Here we look at 6 single layers. Their ionisation energy, electron affinity and minimum direct gap were calculated with HSEsol, using VASP 6.6.1, and are given in the table. We did not relax the structures in this step. They had already been relaxed with PBEsol.

```
crystal   ionisation energy (eV)  electron affinity (eV)  minimum direct gap (eV)
Sb2Te2Se                    5.20                     4.3                      1.2
BP                          5.43                     4.1                      1.3
ZrMo2O8                    10.02                     5.3                      4.8
BSb                         4.79                     4.2                      0.6
AgBiCl4                     7.28                     4.4                      2.9
TiSeS                       6.75                     5.5                      1.6
```

Crystals with a larger electron affinity mostly also have a larger minimum direct gap. One case that goes against this is Sb2Te2Se compared with BP. With an electron affinity of 4.3 eV against 4.1 eV, Sb2Te2Se has the larger electron affinity, but its minimum direct gap of 1.2 eV is smaller than the 1.3 eV of BP. The electron affinity ranges from 4.1 eV for BP up to 5.5 eV for TiSeS.